PBEsol+D3(BJ) calculations performed in VASP provide the electron affinity, ionisation energy and band gap of the 8 films that contain sulfur collected here. The crystal structures used here had previously been relaxed with PBE.

| crystal | crystal structure | film | electron affinity (eV) | ionisation energy (eV) | band gap (eV) |
|---|---|---|---|---|---|
| CdZnS2(11-20) | R3m | 6.0 Å | 4.04 | 5.991 | 1.95 |
| ZnS(10-10) | wurtzite | 10.0 Å | 3.86 | 6.021 | 2.16 |
| Cd2SeS(11-20) | P3m1 | 8.6 Å | 4.36 | 5.999 | 1.64 |
| Al2CS(11-20) | R3m | 8.7 Å | 4.06 | 4.639 | 0.58 |
| K2Ge2CS(11-20) | P3m1 | 7.0 Å | 1.27 | 1.605 | 0.33 |
| Mg6Te2SeS3(10-10) | P31m | 6.4 Å | 3.29 | 5.890 | 2.60 |
| Ga2SeS2(100) | Imm2 | 3.7 Å | 3.66 | 6.097 | 2.43 |
| Zn2SeS(10-10) | P6_3mc | 10.3 Å | 4.09 | 5.609 | 1.52 |

- With 4.36 eV, Cd2SeS(11-20) has the largest electron affinity of all entries, whereas the electron affinity of K2Ge2CS(11-20), 1.27 eV, is the smallest.
- Neither a rising nor a falling trend of the band gap with the electron affinity can be identified in these data.
- CdZnS2(11-20) and Al2CS(11-20) have nearly the same electron affinity (4.04 eV and 4.06 eV) but clearly different band gaps (1.95 eV and 0.58 eV).